# Results for crystals of two elements: volume per atom, elastic constant C11 and elastic constant C33

For each of 16 crystals of two elements, the workflow calculated the volume per atom, elastic constant C11 and elastic constant C33 with PBEsol, using SIESTA. The results are collected in the following table.

| crystal | structure | volume per atom (Å³) | C11 (GPa) | C33 (GPa) |
|---|---|---|---|---|
| PbS | P4_2/mmc | 31.731 | 31.24 | 114.24 |
| Sn6O | P-31m | 24.069 | 52.36 | 64.30 |
| CdAs2 | I4_122 | 24.954 | 54.90 | 94.88 |
| Mg3Sb2 | P-3m1 | 26.173 | 75.11 | 74.83 |
| Al2In | CdI2 type | 19.576 | 82.88 | 78.90 |
| Li2F | CdI2 type | 11.945 | 83.58 | 102.50 |
| TiO2 | P6_222 | 19.355 | 98.66 | 109.49 |
| Si3Sn | R3m | 23.604 | 141.24 | 153.97 |
| NiS | P4_2/mmc | 15.376 | 183.80 | 261.24 |
| HfSe | NiAs type | 18.800 | 222.42 | 276.57 |
| AuPt | R-3m | 16.057 | 332.57 | 315.30 |
| ZrO2 | P4_2/nmc | 11.133 | 391.00 | 341.14 |
| HfO2 | P4_2/nmc | 10.903 | 402.82 | 331.84 |
| WSi2 | P6_222 | 13.361 | 450.78 | 442.64 |
| WB2 | P6/mmm | 8.713 | 616.28 | 379.07 |
| WN | WC type | 10.138 | 697.77 | 759.93 |

Comparing the columns shows that a higher elastic constant C33 mostly accompanies a higher elastic constant C11, even if the pattern has exceptions. Not every pair fits the tendency. The elastic constant C11 of Al2In (82.88 GPa) is higher than that of PbS (31.24 GPa), but the elastic constant C33 of Al2In, 78.90 GPa, is lower than the 114.24 GPa found for PbS. The highest elastic constant C11 in this set belongs to WN (697.77 GPa), and the lowest elastic constant C11 belongs to PbS (31.24 GPa). If the crystals that contain tungsten are taken separately, their 3 values of elastic constant C11 average 588.28 GPa, whereas the others average 165.58 GPa.